# Values of minimum direct gap and ionisation energy for films with (001) faces

Listed below are 7 films with (001) faces with their minimum direct gap and ionisation energy. All values were computed with PW91 using SIESTA 5.4.2. The atomic positions and cell shapes come from an earlier relaxation with PBE.

```
crystal      crystal structure    film  minimum direct gap (eV)  ionisation energy (eV)
Ta3N5(001)                Cmcm  15.5 Å                    1.324                   4.697
AgReO4(001)             I4_1/a  14.5 Å                    2.504                   7.408
ZnWO4(001)                P2/c   7.5 Å                    2.865                   7.377
LiAlO2(001)           P4_12_12   9.4 Å                    3.799                   6.391
ScN(001)             rock salt   6.8 Å                    0.176                   3.264
ZnP2O6(001)               C2/c   4.7 Å                    2.885                   8.101
Nb3N5(001)                Cmcm  10.3 Å                    0.956                   4.614
```

Of the crystals listed, ZnP2O6(001) has the highest ionisation energy (8.101 eV) and ScN(001) the lowest (3.264 eV). The table shows a broad positive relation between ionisation energy and minimum direct gap: a higher ionisation energy usually accompanies a larger minimum direct gap. The trend does not hold for AgReO4(001) relative to LiAlO2(001): ionisation energy 7.408 eV against 6.391 eV, minimum direct gap 2.504 eV against 3.799 eV. The crystal with the higher ionisation energy thus has the smaller minimum direct gap. The 4 crystals that contain oxygen have a mean ionisation energy of 7.319 eV, the remaining ones 4.192 eV.